For 8 films with (11-20) faces, I give the electron affinity, band gap and ionisation energy below. These are calculated values, obtained with PBE as implemented in GPAW 26.7.0.

```
crystal	crystal structure	film	electron affinity (eV)	band gap (eV)	ionisation energy (eV)
MgCdSe2(11-20)	P3m1	6.5 Å	3.80	2.175	6.0
RbYS2(11-20)	R-3m	6.1 Å	2.27	1.792	4.1
ZnHgS2(11-20)	R3m	6.0 Å	4.36	1.535	5.9
Si3GeSn2(11-20)	P3m1	6.3 Å, H-capped	3.32	1.487	4.8
SiGe(11-20)	P-3m1	7.9 Å, H-capped	3.33	1.434	4.8
GaInAsP(11-20)	P3m1	6.2 Å	4.20	1.102	5.3
HgCdTe2(11-20)	–	7 Å, Te at the surface	4.08	1.031	5.1
AlInSbP(11-20)	R3m	8.5 Å	4.00	0.926	4.9
```

On the whole, the ionisation energy follows the electron affinity: a larger electron affinity mostly comes with a higher ionisation energy. Compare GaInAsP(11-20) with MgCdSe2(11-20): GaInAsP(11-20) has the larger electron affinity (4.20 eV versus 3.80 eV), but an ionisation energy (5.3 eV) that is lower than that of MgCdSe2(11-20) (6.0 eV).